Below are 6 crystals of space group P4mm that contain oxygen. The effective hole mass and band gap in the table come from r2SCAN calculations run in the unnamed plane-wave code. All geometries come from an earlier relaxation with rVV10. The mean atomic mass follows from the formula alone and was not computed.

```json
[
  {"crystal": "HfTi2Ge3O9", "mean atomic mass (u)": 42.4, "hole mass (mₑ)": 0.7, "band gap (eV)": 1.8},
  {"crystal": "HfGe3Sn2O9", "mean atomic mass (u)": 51.9, "hole mass (mₑ)": 1.5, "band gap (eV)": 1.8},
  {"crystal": "MgSn3O4", "mean atomic mass (u)": 55.6, "hole mass (mₑ)": 0.9, "band gap (eV)": 1.5},
  {"crystal": "ZnSn3O4", "mean atomic mass (u)": 60.7, "hole mass (mₑ)": 0.8, "band gap (eV)": 1.5},
  {"crystal": "GeSn3O4", "mean atomic mass (u)": 61.6, "hole mass (mₑ)": 1.3, "band gap (eV)": 0.9},
  {"crystal": "CdSn3O4", "mean atomic mass (u)": 66.6, "hole mass (mₑ)": 0.9, "band gap (eV)": 0.7}
]
```

There is a tendency for the mean atomic mass to be lower where the band gap is larger.